What follows is a table of band gap, elastic constant C33, elastic constant C12 and elastic constant C13 for 9 crystals of space group P3m1 that contain phosphorus, computed with r2SCAN in GPAW 26.7.0.

| crystal | band gap (eV) | C33 (GPa) | C12 (GPa) | C13 (GPa) |
|---|---|---|---|---|
| Ga2BP3 | 1.1 | 250.3 | 58.1 | 51 |
| AlInP2 | 1.8 | 163.8 | 54.5 | 40 |
| Ga3InAsP3 | 1.1 | 175.2 | 51.3 | 36 |
| Ga3As2P | 1.3 | 163.7 | 46.3 | 37 |
| In2AsP | 0.5 | 127.5 | 46.2 | 34 |
| Al3SbP2 | 0.6 | 154.8 | 44.6 | 38 |
| AlGa2SbP2 | 0.3 | 156.9 | 43.5 | 36 |
| Al3In3As5P | 1.0 | 136.3 | 43.4 | 36 |
| In3SbP2 | 0.0 | 113.4 | 38.2 | 33 |

There is a tendency for a larger band gap to go with a higher elastic constant C12. It is a tendency, not a strict rule. The tendency does not hold for Al3In3As5P and In2AsP. Although Al3In3As5P has a larger band gap (1.0 eV against 0.5 eV), its elastic constant C12 (43.4 GPa) is lower than that of In2AsP (46.2 GPa).